## Outward shift of the neighbours and maximum shift of a host atom in lead vacancies

Calculations with PBEsol in VASP 6.6.1 gave the outward shift of the neighbours and maximum shift of a host atom of 7 lead vacancies. The table shows the results.

```
crystal     crystal structure                                                defect  mean outward shift of neighbours (Å)  max. shift of a host atom (Å)
Mg4PbAs2P2             P4/mmm                          Pb vacancy, cell of 35 atoms                                 0.132                            0.3
Ni3Pb2S2                 R-3m            Pb vacancy (6-fold site), cell of 27 atoms                                 0.076                            0.1
GePb2S4                P2_1/c            Pb vacancy (5-fold site), cell of 27 atoms                                 0.063                            0.2
Pb2TeSe                  P4mm  Pb vacancy (next to 4 Se and 2 Te), cell of 31 atoms                                 0.049                            0.2
Zr3Hf2Pb                P-6m2                          Pb vacancy, cell of 23 atoms                                -0.010                            0.5
TaPbS2               P6_3/mmc                          Pb vacancy, cell of 31 atoms                                -0.095                            0.8
Na2CdPb                 F-43m                          Pb vacancy, cell of 31 atoms                                -0.230                            0.5
```

The maximum shift of a host atom and the outward shift of the neighbours tend to move in opposite directions. A larger maximum shift of a host atom usually goes with a smaller outward shift of the neighbours. The Pb vacancy in Mg4PbAs2P2 and the Pb vacancy in GePb2S4 break the pattern. The maximum shift of a host atom is 0.3 Å for the Pb vacancy in Mg4PbAs2P2 and 0.2 Å for the Pb vacancy in GePb2S4. The outward shift of the neighbours is 0.132 Å for the Pb vacancy in Mg4PbAs2P2 and 0.063 Å for the Pb vacancy in GePb2S4, so that of the Pb vacancy in Mg4PbAs2P2 is larger. The smallest outward shift of the neighbours belongs to the Pb vacancy in Na2CdPb (-0.230 Å). The largest belongs to the Pb vacancy in Mg4PbAs2P2 (0.132 Å).